**Calculated mean nearest-neighbour distance and density of crystals that contain zirconium**

For 12 crystals that contain zirconium, the mean nearest-neighbour distance and density given below were calculated with PBE using Quantum ESPRESSO. The column for mean atomic mass reflects the formula alone, not the calculations.

| crystal | mean nearest-neighbour distance (Å) | density (g/cm³) | mean atomic mass (u) |
|---|---|---|---|
| ZrS2O6 (Pa-3) | 1.613 | 2.74 | 27.9 |
| ZrHfGe2O8 (I-4m2) | 1.828 | 6.26 | 45.2 |
| MgZrO3 (cubic perovskite) | 2.223 | 3.92 | 32.7 |
| ZrHf4N5 (I4/mmm) | 2.265 | 12.32 | 87.5 |
| Zr3C (P6_322) | 2.303 | 6.22 | 71.4 |
| ZrCo2Si2 (I4/mmm) | 2.373 | 6.52 | 53.1 |
| Zr3AlC2 (P6_3/mmc) | 2.416 | 5.61 | 54.1 |
| Zr4Mo2NO (P-3m1) | 2.450 | 7.59 | 73.4 |
| ZrTi3Si8 (C222) | 2.560 | 4.29 | 38.3 |
| Zr2Pt2SiGe3 (Pm) | 2.581 | 9.56 | 102.3 |
| MgZrHg6 (P-6m2) | 3.063 | 12.24 | 164.9 |
| Zr6BiSb (P-6m2) | 3.131 | 8.06 | 109.8 |

A larger mean nearest-neighbour distance tends to go with a higher mean atomic mass. Although the mean nearest-neighbour distance of ZrTi3Si8 is larger than that of ZrHf4N5 (2.560 Å against 2.265 Å), its mean atomic mass is lower (38.3 u against 87.5 u). The mean nearest-neighbour distance of ZrTi3Si8 (2.560 Å) is close to that of Zr2Pt2SiGe3 (2.581 Å), while the mean atomic mass is 38.3 u and 102.3 u respectively. The largest mean nearest-neighbour distance, 3.131 Å, belongs to Zr6BiSb, the smallest, 1.613 Å, to ZrS2O6.